# Lattice parameter b, lattice parameter c and mean nearest-neighbour distance across crystals of space group Ccce

Calculations with PET-OMat-S in UPET 0.3.1 gave the lattice parameter b, lattice parameter c and mean nearest-neighbour distance listed here. The table holds 15 crystals of space group Ccce. The mean atomic mass does not depend on the method. It follows from the formula.

| crystal | mean atomic mass (u) | b (Å) | c (Å) | mean nearest-neighbour distance (Å) |
|---|---|---|---|---|
| Al4Pd | 43 | 11.6743 | 5.558 | 2.548 |
| Al4Cu | 34 | 10.9280 | 5.611 | 2.471 |
| Al4Au | 61 | 11.8133 | 5.618 | 2.613 |
| AuSi4 | 62 | 10.4689 | 5.620 | 2.461 |
| Ga4Au | 95 | 11.6071 | 5.777 | 2.646 |
| In4Ni | 104 | 12.0442 | 6.229 | 2.702 |
| NiSn4 | 107 | 11.7167 | 6.322 | 2.739 |
| CuSn4 | 108 | 12.4521 | 6.351 | 2.794 |
| IrSn4 | 133 | 11.3802 | 6.460 | 2.787 |
| PtSb4 | 136 | 12.2831 | 6.477 | 2.836 |
| PdSb4 | 119 | 12.0405 | 6.513 | 2.843 |
| In4Au | 131 | 12.2066 | 6.539 | 2.903 |
| PtSn4 | 134 | 11.6775 | 6.541 | 2.822 |
| PdSn4 | 116 | 11.6152 | 6.549 | 2.838 |
| PtPb4 | 205 | 12.5220 | 6.820 | 2.925 |

The largest mean nearest-neighbour distance in the table belongs to PtPb4. The smallest belongs to AuSi4. There is a tendency here. A larger mean nearest-neighbour distance mostly means a larger lattice parameter c. Al4Pd and AuSi4 are one exception. The mean nearest-neighbour distance of Al4Pd is larger (2.548 Å against 2.461 Å). But its lattice parameter c is smaller (5.558 Å against 5.620 Å). In the series NiSn4 2.739 Å, PdSn4 2.838 Å, PtSn4 2.822 Å, one element moves down its group. The mean nearest-neighbour distance neither rises nor falls throughout.